Point defects in crystals that contain zinc: calculated maximum gap near the Fermi level, change in volume per atom and distance to the site's neighbours

Listed here are 8 point defects in crystals that contain zinc together with their maximum gap near the Fermi level, change in volume per atom and distance to the site's neighbours, as calculated in SIESTA 5.4.2 at the optB88-vdW level.

```
crystal	crystal structure	defect	max. gap near the Fermi level (eV)	change in volume (%)	mean distance to neighbours (Å)
Zn2Cd3Te5	Imm2	10% Cl	0.2	-0.43	2.6847
ZnCdO2	P3m1	La-doped, cell of 36 atoms	0.3	2.34	2.2776
ZnCdHgS3	P3m1	Cu-doped, +2% biaxial strain in the (0001) plane, cell of 24 atoms	0.4	-0.66	2.4133
ZnO	rock salt	12.5% N	0.8	0.08	2.1161
MgZn2CdS4	R3m	Ga-doped, cell of 32 atoms	1.2	1.65	2.5175
MgZnCdS3	P3m1	In-doped, cell of 36 atoms	1.3	1.24	2.6339
MgZn2O3	R3	16.7% Cl	1.6	13.73	2.5088
Mg7ZnO8	P2/m	14.3% Li	3.9	-0.91	2.1658
```

In terms of change in volume per atom, MgZn2O3 with 16.7% Cl comes top with 13.73 % and Mg7ZnO8 with 14.3% Li bottom with −0.91 %. The change in volume per atom and the distance to the site's neighbours do not appear to be related in any consistent way here.